# Ionisation energy, minimum direct gap and electron affinity of films with (100) faces

Below are 11 films with (100) faces. For each, the table gives ionisation energy, minimum direct gap and electron affinity as calculated with HSE06 in VASP.

```
crystal          crystal structure    film  ionisation energy (eV)  minimum direct gap (eV)  electron affinity (eV)
Ba2Cu2O3(100)                 C2/m  19.4 Å                   4.409                    3.509                   1.184
Mg2AlAgS4(100)               I-42m  14.2 Å                   6.941                    2.655                   4.425
Al2AsP(100)                 Pmn2_1   9.8 Å                   6.097                    2.581                   3.653
Mg2InCuS4(100)               I-42m  14.0 Å                   5.772                    2.498                   3.468
Mg2SbN3(100)                Cmc2_1   5.1 Å                   5.329                    2.424                   2.905
InAg2BS4(100)                  I-4  13.9 Å                   5.785                    2.402                   3.453
AlCu2BS4(100)                  I-4   7.6 Å                   6.174                    2.309                   4.055
AlAgHg2S4(100)               I-42m  14.4 Å                   6.989                    2.140                   4.946
ZnCd4Te4Se(100)              I-4m2   9.0 Å                   5.805                    2.129                   3.675
Ag2GeTeS2(100)                Imm2   6.2 Å                   5.805                    1.725                   4.275
AgSbS(100)                    Pnma  18.5 Å                   5.144                    1.266                   4.192
```

Electron affinity ranges from 1.184 eV for Ba2Cu2O3(100) to 4.946 eV for AlAgHg2S4(100). A larger electron affinity mostly goes with a higher ionisation energy in this table.

An example that breaks the trend is AgSbS(100), whose electron affinity of 4.192 eV is larger than the 3.653 eV of Al2AsP(100), but whose ionisation energy of 5.144 eV is lower than the 6.097 eV of Al2AsP(100). Split the table by whether the crystals contain sulfur. The 7 that do have a mean electron affinity of 4.116 eV. The others average 2.854 eV.